The table lists band gap and formation energy for 6 crystals of space group I4/mmm. All values were calculated at the r2SCAN level with VASP 6.6.1.

\begin{tabular}{lrr}
\hline
crystal & band gap (eV) & formation energy (eV/atom) \\
\hline
TiTa2Mo2C5 & 0.00 & -0.486 \\
Tl2CdCl4 & 3.39 & -1.238 \\
VBe12 & 0.00 & -0.115 \\
Ba4ZrTiSn2O12 & 2.82 & -3.032 \\
Cd4CF4 & 1.67 & -1.400 \\
Co3Ru2Si10 & 0.00 & -0.356 \\
\hline
\end{tabular}

The formation energy and the band gap tend to move in opposite directions. An example against the trend: Tl2CdCl4 has a formation energy of -1.238 eV/atom, Ba4ZrTiSn2O12 one of -3.032 eV/atom. The band gap of Tl2CdCl4 is 3.39 eV, which is larger than 2.82 eV for Ba4ZrTiSn2O12.